This table gives minimum optical phonon frequency, formation energy, Poisson's ratio and transverse speed of sound for 14 crystals that contain indium. The values are not measured. They were calculated with SevenNet-0, using SevenNet.

| crystal | min. optical phonon at Γ (cm⁻¹) | formation energy (eV/atom) | Poisson's ratio | transverse speed of sound (km/s) |
|---|---|---|---|---|
| YInCd2O5 (P6_3/mmc) | 23.7 | −1.8891 | 0.373 | 2.33 |
| MnInNiRh (Pmmm) | 80.7 | −0.2201 | 0.392 | 1.91 |
| In7Ni4Sb (R3m) | 35.4 | −0.1687 | 0.381 | 1.57 |
| GaInCu2O4 (Imm2) | 32.5 | −1.2449 | 0.381 | 2.42 |
| In2Os2O7 (Fd-3m) | 61.2 | −1.1947 | 0.331 | 2.72 |
| In2Pd3Ge (R-3m) | −55.1 | −0.4571 | 0.440 | 1.26 |
| ScGa2InO6 (P-3m1) | 91.2 | −2.2419 | 0.316 | 3.54 |
| Y3Al3In2N8 (Cm) | 54.5 | −0.9439 | 0.355 | 2.86 |
| GaIn6P7 (R3m) | 31.9 | −0.2314 | 0.283 | 2.54 |
| In3Ag5O4 (C2/m) | −88.2 | −0.3890 | 0.411 | 1.14 |
| In2Cd3GeO8 (Cm) | 46.9 | −1.3604 | 0.386 | 2.06 |
| YInN2 (C2/m) | 87.8 | −0.7651 | 0.292 | 3.24 |
| In2Co3 (P-3m1) | 85.1 | 0.1950 | 0.405 | 1.65 |
| ScAlInN3 (P3m1) | 110.0 | −0.8619 | 0.326 | 3.50 |

ScAlInN3 has the highest minimum optical phonon frequency, 110.0 cm⁻¹. In3Ag5O4 has the lowest, −88.2 cm⁻¹. Crystals with a higher transverse speed of sound mostly have a higher minimum optical phonon frequency as well. This is a tendency, not a strict rule. GaIn6P7 and In2Co3 do not follow this tendency. GaIn6P7 has the higher transverse speed of sound (2.54 km/s against 1.65 km/s), but its minimum optical phonon frequency is lower (31.9 cm⁻¹ against 85.1 cm⁻¹).

When a phonon frequency in the table is negative, read it as imaginary. A structure with imaginary frequencies is not stable in the form in which it was computed.